# Table of gap between filled and empty levels, outward shift of the neighbours, maximum shift of a host atom and defect formation energy: point defects in crystals that contain lanthanum

For this sheet I ran PBEsol calculations in VASP on 13 point defects in crystals that contain lanthanum. The table gives the resulting gap between filled and empty levels, outward shift of the neighbours, maximum shift of a host atom and defect formation energy.

```
crystal	crystal structure	defect	gap between filled and empty levels (eV)	mean outward shift of neighbours (Å)	max. shift of a host atom (Å)	defect formation energy (eV)
Ba2LaTaO6	C2/m	La-on-Ba antisite, cell of 30 atoms	0.00	-0.281	0.3	0.6
La5YO9	R3	La vacancy (site 3 of 3), cell of 29 atoms	0.00	0.158	0.3	12.9
LiLa4AuO8	Cmmm	La vacancy (site 2 of 2), cell of 27 atoms	0.00	0.121	0.3	13.3
La2SeO2	C2/m	La vacancy, +1% biaxial strain in the (10-10) plane, cell of 29 atoms	0.00	0.347	0.4	10.4
La2Ti2SiO9	C2/m	La vacancy (7-fold site), cell of 27 atoms	0.00	0.163	0.6	14.1
La4Y2O9	C2/m	O vacancy (site 5 of 5), cell of 29 atoms	0.64	0.014	0.1	6.0
LaYNb2O8	C2	O vacancy (site 4 of 4), cell of 23 atoms	0.72	-0.130	0.3	6.2
LaLuSc2Se6	P3m1	La-on-Sc antisite (site 1 of 2), cell of 30 atoms	0.78	0.160	0.2	-0.9
LaYH2O4	Pm	O vacancy (site 1 of 4), cell of 31 atoms	0.80	0.071	0.4	6.7
LaTaSi2O8	I-4m2	O vacancy (site 1 of 2), cell of 35 atoms	1.52	-0.124	0.2	5.5
La3Al3N2O6	Cm	La-on-Al antisite (3-fold site), cell of 28 atoms	2.48	0.176	0.6	-0.7
LaYO3	P3m1	Y-on-La antisite, +2% biaxial strain in the (0001) plane, cell of 30 atoms	3.84	-0.121	0.2	-0.2
LaYAl2O6	Imm2	Al-on-Y antisite, cell of 40 atoms	4.29	-0.285	0.5	4.0
```

The gap between filled and empty levels and the defect formation energy tend to move in opposite directions: where the gap between filled and empty levels is larger, the defect formation energy is mostly lower. I note an exception in the O vacancy in LaYH2O4 and the La-on-Ba antisite in Ba2LaTaO6: the O vacancy in LaYH2O4 has the larger gap between filled and empty levels (0.80 eV, against 0.00 eV for the La-on-Ba antisite in Ba2LaTaO6), while its defect formation energy of 6.7 eV is higher than the 0.6 eV of the La-on-Ba antisite in Ba2LaTaO6. Each defect is neutral, and any atom added or removed is exchanged with its pure element.